PBEsol calculations with VASP were performed for 11 crystals that contain silicon, and the resulting bulk modulus, heat capacity at 300 K and effective hole mass are given in the table.

| crystal | structure | bulk modulus (GPa) | isobaric heat capacity at 300 K (J/(K·mol of atoms)) | hole mass (mₑ) |
|---|---|---|---|---|
| VCoSi | half-Heusler | 209 | 21.2 | 0.670 |
| CrSi2 | P6_422 | 211 | 20.5 | 1.054 |
| SiGe | P-6m2 | 81 | 21.6 | 0.178 |
| Ba3Al3SiGe2H3 | R3 | 52 | 19.0 | 0.664 |
| SiC | zinc blende | 221 | 13.7 | 0.491 |
| Cu2HgSiS4 | I-42m | 85 | 22.3 | 0.332 |
| Si2Ge | P3m1 | 86 | 21.1 | 0.171 |
| SiSn | zinc blende | 61 | 22.5 | 0.085 |
| SiSn3O8 | Immm | 205 | 18.1 | 1.379 |
| Si3GeO8 | Pmmm | 278 | 15.1 | 1.253 |
| SiO2 | rutile | 294 | 14.1 | 1.216 |

The heat capacities at 300 K range from 13.7 J/(K·mol of atoms) for SiC to 22.5 J/(K·mol of atoms) for SiSn. Crystals with a higher heat capacity at 300 K tend to show a lower bulk modulus. An exception is provided by VCoSi and Ba3Al3SiGe2H3: VCoSi has the higher heat capacity at 300 K (21.2 J/(K·mol of atoms) against 19.0 J/(K·mol of atoms)), yet its bulk modulus is higher (209 GPa against 52 GPa). VCoSi and Si2Ge have nearly the same heat capacity at 300 K (21.2 J/(K·mol of atoms) and 21.1 J/(K·mol of atoms)) but clearly different bulk moduli (209 GPa and 86 GPa).